The table holds calculated density, volume per atom and maximum zone-centre phonon frequency without LO shift for 9 crystals of space group P6_3/m. The method was MACE-MPA-0, and the program was MACE.

| crystal | density (g/cm³) | volume per atom (Å³) | max. phonon at Γ, no LO shift (cm⁻¹) |
|---|---|---|---|
| SiN2O7 | 2.7 | 10.2 | 933.2 |
| Si3N4 | 3.1 | 10.6 | 976.3 |
| SiAs2O7 | 3.6 | 13.6 | 986.8 |
| SiSb2O7 | 4.2 | 15.0 | 909.7 |
| Ge3N4 | 5.1 | 12.7 | 809.9 |
| Ba3FeN3 | 5.2 | 23.2 | 665.4 |
| Sn3N4 | 5.7 | 17.1 | 704.5 |
| Sb3Te4 | 6.0 | 34.7 | 146.9 |
| Ta3Te4 | 9.7 | 25.8 | 176.8 |

SiAs2O7 has the highest maximum zone-centre phonon frequency without LO shift in the table, 986.8 cm⁻¹. The lowest maximum zone-centre phonon frequency without LO shift belongs to Sb3Te4, with 146.9 cm⁻¹. Crystals with a higher maximum zone-centre phonon frequency without LO shift mostly have a lower density. The trend fails for SiAs2O7 and SiN2O7. Their maximum zone-centre phonon frequency without LO shift values are 986.8 cm⁻¹ and 933.2 cm⁻¹. Their density values are 3.6 g/cm³ and 2.7 g/cm³. The density of SiAs2O7 is higher, although its maximum zone-centre phonon frequency without LO shift is higher. The series Si3N4 976.3 cm⁻¹, Ge3N4 809.9 cm⁻¹, Sn3N4 704.5 cm⁻¹ changes one element down a group. The maximum zone-centre phonon frequency without LO shift decreases at each step. On average, the maximum zone-centre phonon frequency without LO shift is 951.5 cm⁻¹ for the crystals that contain silicon, of which there are 4. It is 500.7 cm⁻¹ for the rest.